**Fermi velocity and density in crystals of two elements**

We use GPAW to calculate, with r2SCAN, the Fermi velocity and density of 7 crystals of two elements. The table collects the results.

```
crystal   structure  mean Fermi velocity (×10⁵ m/s)  density (g/cm³)
PtW            Pmma                            4.43           20.526
TaW       CsCl type                            6.81           17.935
AuPd           R-3m                            5.23           15.336
TaAl           Cmmm                            6.30           10.389
Zr3Cu    Cu3Au type                            2.83            7.052
Mn2Al        I4/mmm                            2.28            6.667
Si3Ge          R-3m                            8.77            2.930
```

The density does not follow the Fermi velocity in any clear way across these crystals. The density ranges from 2.930 g/cm³ for Si3Ge to 20.526 g/cm³ for PtW.